I calculated the minimum direct gaps of 7 crystals of three elements with TM, using VASP 6.6.1, and collect the results in the table below. The crystal structures were relaxed beforehand with r2SCAN. Unlike the other columns, the mean atomic mass is not a result of the calculations but is fixed by the formula.

| crystal | mean atomic mass (u) | minimum direct gap (eV) |
|---|---|---|
| AlGeP (P3m1) | 43.53 | 1.2 |
| GaCuSe2 (I-42d) | 72.80 | 0.4 |
| Zn5Te2Se3 (R3m) | 81.90 | 0.8 |
| MgZn2N2 (P-3m1) | 36.62 | 0.3 |
| ZnGeN2 (Pna2_1) | 41.51 | 1.9 |
| YWN3 (C2/c) | 62.95 | 2.6 |
| LuNbO4 (C2/m) | 55.31 | 3.7 |

Across this set, the mean atomic mass does not follow the minimum direct gap in any clear way. The calculated minimum direct gap is smallest for MgZn2N2, with 0.3 eV, and largest for LuNbO4, with 3.7 eV.